## Formation energy and mean nearest-neighbour distance of crystals that contain titanium

This table lists the formation energy and mean nearest-neighbour distance of 19 crystals that contain titanium, calculated with MACE-MPA-0 in MACE 0.3.16. The mean atomic mass is determined by the formula and is therefore independent of the method used.

```
crystal,structure,formation energy (eV/atom),mean nearest-neighbour distance (Å),mean atomic mass (u)
MgTi2O5,Pmmn,-3.0196,1.87,25.00
Zr2TiSi3O12,P2,-3.0913,1.70,28.14
Ti3CN2,P2_1/m,-1.5144,2.11,30.60
Ti2SnO6,C222,-2.6021,1.83,34.49
SrTiO3,R3m,-3.2976,2.05,36.70
Ti2ZnCdO6,R3,-2.4715,1.94,36.95
Ba2CaTi3O9,Amm2,-3.2241,2.05,40.16
Sr2ZrTiO6,P4/mbm,-3.3339,2.14,41.03
BaTiCuO4,I4mm,-2.0730,2.06,44.68
BaTiO3,Amm2,-3.2315,2.07,46.64
Ti2AlGa,P4/mmm,-0.4518,2.81,48.11
TiNbP2,Imm2,-1.0556,2.49,50.68
Ba3SrTi2O8,Amm2,-3.1085,2.20,51.67
Hf2TiO6,P-3m1,-3.4109,2.13,55.65
Ti2SiGe3,Pc,-0.4434,2.60,56.95
HfTiSi3Ge,C2,-0.4473,2.62,63.87
TiSnPb2O6,Fm-3m,-1.9753,2.16,67.70
TiNbGa2,Pmmm,-0.3892,2.77,70.05
HfTiWC,P-6m2,-0.2996,2.37,105.55
```

Within the table, the mean nearest-neighbour distance is largest for Ti2AlGa, at 2.81 Å, and smallest for Zr2TiSi3O12, at 1.70 Å. A higher mean atomic mass goes, for most of the crystals, with a larger mean nearest-neighbour distance. The tendency does not hold for TiSnPb2O6 and Ti2AlGa. Although the mean atomic mass of TiSnPb2O6 is higher (67.70 u compared with 48.11 u), its mean nearest-neighbour distance, 2.16 Å, is smaller than that of Ti2AlGa, 2.81 Å.